# Table of band gap and effective electron mass for crystals that contain oxygen

For this table I ran SIESTA with LDA on 6 crystals that contain oxygen and took their band gap and effective electron mass from the output. The structures themselves come from an earlier relaxation with PBEsol. The mean atomic mass I list is simply worked out from the formula of each crystal.

```
crystal	structure	band gap (eV)	mean atomic mass (u)	electron mass (mₑ)
ZrHf3O8	C2/c	4.2	62.9	0.831
YAl2GaO6	R32	2.6	30.9	0.365
BaSrTi2O6	Pmm2	1.9	41.7	0.597
SrTiO3	Amm2	1.8	36.7	0.560
Li3TaNb2O9	Cmmm	1.6	35.4	0.391
AlAuO2	R-3m	0.7	64.0	0.547
```

I get the largest effective electron mass for ZrHf3O8 (0.831 mₑ) and the smallest effective electron mass for YAl2GaO6 (0.365 mₑ). Where the effective electron mass is larger, the mean atomic mass is mostly higher as well. An exception I noticed is BaSrTi2O6: its effective electron mass of 0.597 mₑ is above the 0.547 mₑ of AlAuO2, but its mean atomic mass, 41.7 u, is lower than the 64.0 u I get for AlAuO2.